Each row is one of 9 films with (110) faces that contain germanium. The columns give the electron affinity, band gap and ionisation energy. These are calculated values (LDA, VASP 6.6.1). We did not relax the structures with the same method. The relaxation was done before, with PBEsol.

| crystal | crystal structure | film | electron affinity (eV) | band gap (eV) | ionisation energy (eV) |
|---|---|---|---|---|---|
| HfGeTe4(110) | Cmc2_1 | 11.5 Å | 4.44 | 0.5 | 4.97 |
| SiGe(110) | zinc blende | 5.9 Å, H-capped | 3.38 | 1.4 | 4.82 |
| GeSe2(110) | I-42d | 10.2 Å | 4.89 | 1.3 | 6.22 |
| CdGeAs2(110) | I-42d | 8.4 Å | 4.65 | 0.5 | 5.16 |
| SiGeO4(110) | C222_1 | 15.0 Å | 4.72 | 3.9 | 8.60 |
| GeSn(110) | zinc blende | 8.6 Å, H-capped | 4.02 | 0.6 | 4.62 |
| GePbSeS(110) | Pmn2_1 | 7.6 Å | 3.90 | 0.6 | 4.50 |
| In2Ge2O7(110) | C2/m | 15.7 Å | 6.17 | 1.5 | 7.71 |
| GeSnO4(110) | I4_1md | 6.9 Å | 6.56 | 1.8 | 8.36 |

The mean band gap is 2.4 eV for the 3 crystals that contain oxygen. It is 0.8 eV for the remaining crystals. Compare the ionisation energy and band gap columns. Mostly, where the ionisation energy is higher, the band gap is larger too. Take HfGeTe4(110) and GeSn(110). The ionisation energy of HfGeTe4(110) is higher (4.97 eV vs. 4.62 eV), but its band gap is smaller (0.5 eV vs. 0.6 eV). This goes against the trend. Likewise, CdGeAs2(110) does not follow the trend when set against SiGe(110). Its ionisation energy is higher (5.16 eV versus 4.82 eV). But its band gap is smaller (0.5 eV versus 1.4 eV).